This table covers 10 crystals of space group Amm2 that contain oxygen and gives shear modulus and minimum optical phonon frequency for each. The values come from MACE-MPA-0 calculations run in MACE.

| crystal | shear modulus (GPa) | min. optical phonon at Γ (cm⁻¹) |
|---|---|---|
| Ba2ScTaO6 | 77 | 84.52 |
| Be3CoO4 | 62 | 80.38 |
| BaSrRu2O6 | 64 | 79.99 |
| ZnCdSi4O10 | 70 | 75.73 |
| CaMg5GeSnO2 | 41 | 71.55 |
| BaSrTa2O6 | 54 | 65.57 |
| SrSc4PbO8 | 65 | 40.73 |
| ZnCu5O6 | 34 | 40.17 |
| Hf4ZnCdO10 | 49 | 24.72 |
| Ca8Bi3PO2 | 30 | 22.14 |

The minimum optical phonon frequency of Ba2ScTaO6 is the highest here, at 84.52 cm⁻¹. That of Ca8Bi3PO2 is the lowest, at 22.14 cm⁻¹. Crystals with a higher minimum optical phonon frequency tend to have a higher shear modulus. Be3CoO4 breaks the tendency. With 80.38 cm⁻¹, its minimum optical phonon frequency is higher than the 75.73 cm⁻¹ of ZnCdSi4O10. Its shear modulus of 62 GPa is lower than the 70 GPa of ZnCdSi4O10. Compare also CaMg5GeSnO2 and SrSc4PbO8. CaMg5GeSnO2 has the higher minimum optical phonon frequency: 71.55 cm⁻¹, while SrSc4PbO8 has 40.73 cm⁻¹. Its shear modulus is nevertheless lower: 41 GPa, while SrSc4PbO8 has 65 GPa. Split the table. The 3 crystals that contain barium average 76.69 cm⁻¹ in minimum optical phonon frequency, the remaining ones 50.77 cm⁻¹. The minimum optical phonon frequency of SrSc4PbO8 is 40.73 cm⁻¹, that of ZnCu5O6 is 40.17 cm⁻¹, nearly the same. The shear modulus is 65 GPa for SrSc4PbO8 but 34 GPa for ZnCu5O6. These calculations do not show whether all of these crystals can be made. Some exist only on paper.